We calculated the density of states near the Fermi level and Fermi velocity of 17 crystals of two elements with AM05, using VASP 6.6.1. The results are collected in the table. Before these calculations, all structures had already been relaxed with PBEsol. The mean atomic mass needed no calculation beyond the formula.

| crystal | DOS within 0.2 eV of the Fermi level (states/eV per atom) | mean Fermi velocity (×10⁵ m/s) | mean atomic mass (u) |
|---|---|---|---|
| PdPt3 (Cmmm) | 1.8 | 3.28 | 172.91 |
| IrRu3 (Pmm2) | 0.8 | 5.92 | 123.86 |
| MnFe3 (Cmmm) | 1.1 | 2.96 | 55.62 |
| Fe3Ni (Cu3Au type) | 1.4 | 2.50 | 56.56 |
| VC (rock salt) | 0.6 | 4.75 | 31.48 |
| AgSn2 (I4/mmm) | 0.4 | 9.91 | 115.10 |
| Mn3Ga (Cu3Au type) | 1.4 | 2.01 | 58.63 |
| WP (WC type) | 0.4 | 6.86 | 107.41 |
| TaW (Cmmm) | 0.7 | 6.55 | 182.39 |
| Mn3Ge (Cu3Au type) | 1.1 | 1.86 | 59.36 |
| NbN (NiAs type) | 0.2 | 4.75 | 53.46 |
| YSc (WC type) | 2.0 | 2.37 | 66.93 |
| AlAg (WC type) | 0.2 | 9.85 | 67.43 |
| AlNi3 (Cu3Au type) | 0.9 | 2.33 | 50.77 |
| SiGe (NiAs type) | 0.3 | 11.72 | 50.36 |
| IrMo3 (Pmm2) | 1.0 | 3.62 | 120.02 |
| HfV (WC type) | 1.4 | 2.38 | 114.72 |

At the top of the range for Fermi velocity was SiGe with 11.72 ×10⁵ m/s. At the bottom was Mn3Ge with 1.86 ×10⁵ m/s. There was a general trend in the table for the density of states near the Fermi level to be lower when the Fermi velocity was higher. Comparing PdPt3 with AlNi3 gave an exception. PdPt3 had a higher Fermi velocity, 3.28 ×10⁵ m/s against 2.33 ×10⁵ m/s, and still a density of states near the Fermi level that was higher, 1.8 states/eV per atom against 0.9 states/eV per atom. The 3 crystals that contain manganese had a mean Fermi velocity of 2.28 ×10⁵ m/s, the others one of 5.49 ×10⁵ m/s. Although their Fermi velocities were close, 2.37 ×10⁵ m/s for YSc and 2.33 ×10⁵ m/s for AlNi3, the density of states near the Fermi level differed clearly: 2.0 states/eV per atom against 0.9 states/eV per atom.